Each row of the table is one of 18 crystals that contain fluorine, and the columns give the volume per atom and maximum atomic spin moment. All values come from calculations with PBEsol, run in Quantum ESPRESSO.

```
crystal            volume per atom (Å³)  max. spin moment of an atom (μB)
NaCoF4 (Cmmm)                      12.8                               2.9
NaZr2CoF11 (C2/m)                  14.1                               2.6
LiVMnF6 (P4_2nm)                   11.5                               4.1
VTlAgF6 (F-43m)                    16.9                               0.8
VCuI2F (P2/m)                      22.3                               1.9
Ba2FeF6 (I4/mmm)                   15.1                               3.3
MgZn2CoF8 (P-1)                    11.4                               2.6
FeF3 (R-3c)                        12.8                               4.0
NaCoF3 (Cmcm)                      11.2                               2.5
FeF3 (ReO3 type)                   14.4                               3.9
MnF2 (rutile)                      12.8                               4.1
AlNiF5 (Immm)                      11.3                               1.7
InCoF4 (P-43m)                     16.9                               2.3
ZrNiF6 (Fm-3m)                     15.8                               1.7
KCrF3 (I4/mcm)                     14.0                               3.2
Li2MnF6 (P-3m1)                    10.2                               2.4
FeSbO2F2 (C2/c)                    13.1                               3.7
Rb2KFeF6 (Fm-3m)                   17.3                               3.9
```

The largest volume per atom in the table belongs to VCuI2F, at 22.3 Å³. The smallest belongs to Li2MnF6, at 10.2 Å³. Comparing the maximum atomic spin moment with the volume per atom across the table, no clear pattern appears.